Densities of crystals that contain molybdenum

For 9 crystals that contain molybdenum, the densities were calculated with MACE-MPA-0 using MACE 0.3.16, and the results are given below. The column of mean atomic mass is derived from the formula alone and involves no calculation.

```
crystal           density (g/cm³)  mean atomic mass (u)
VMo (Cmmm)                  8.288                  73.4
Ta3Mo (P4/mmm)             15.174                 159.7
Hf2VMoO8 (Cmm2)             7.208                  52.7
CrMoB4 (R-3m)               6.167                  31.9
MoSiGe (P4/mmm)             7.476                  65.6
WMo3 (P4/mmm)              12.427                 117.9
BaMoP2O8 (C2/m)             3.907                  35.3
TiMoN2 (Cc)                 7.186                  43.0
Ta2WMoSi8 (C222)            8.642                  72.2
```

The density is highest for Ta3Mo (15.174 g/cm³) and lowest for BaMoP2O8 (3.907 g/cm³). Across the table, the density tends to be higher in crystals whose mean atomic mass is higher. VMo and Ta2WMoSi8 go against this tendency. The mean atomic mass of VMo is higher (73.4 u against 72.2 u), yet its density is lower: 8.288 g/cm³ against 8.642 g/cm³. VMo is less dense than Ta2WMoSi8 even with heavier atoms. Density equals mean atomic mass over volume per atom, and the atoms of VMo occupy more space (14.716 Å³ against 13.872 Å³). That volume difference is the cause.